Values of effective hole mass and minimum direct gap calculated for crystals that contain indium

Calculations with LDA, carried out in GPAW 26.7.0, provided the effective hole mass and minimum direct gap of the 9 crystals that contain indium given in the table. The crystal structures were relaxed beforehand with r2SCAN+D3(BJ).

| crystal | structure | hole mass (mₑ) | minimum direct gap (eV) |
|---|---|---|---|
| In4Se3S | C2/m | 0.1 | 0.33 |
| GaIn3Se3S | Pm | 0.1 | 0.35 |
| In4TeSeS2 | Pm | 0.2 | 0.38 |
| Ga3InSe4 | P3m1 | 0.2 | 0.48 |
| GaIn3S4 | Pm | 0.3 | 0.68 |
| Ga7InSe7S | P3m1 | 0.2 | 0.68 |
| Ga3InS4 | P3m1 | 0.4 | 1.10 |
| Mg2In2Te2Se3 | P-3m1 | 0.3 | 1.13 |
| InBr3 | C2/m | 1.5 | 2.33 |

Of the crystals listed, InBr3 has the largest minimum direct gap (2.33 eV) and In4Se3S the smallest minimum direct gap (0.33 eV). In general, a larger minimum direct gap is accompanied by a larger effective hole mass. This trend is not followed by Mg2In2Te2Se3 and Ga3InS4. For Mg2In2Te2Se3, the minimum direct gap is 1.13 eV and the effective hole mass is 0.3 mₑ, while for Ga3InS4 they are 1.10 eV and 0.4 mₑ. Thus the minimum direct gap of Mg2In2Te2Se3 is larger, but its effective hole mass is smaller.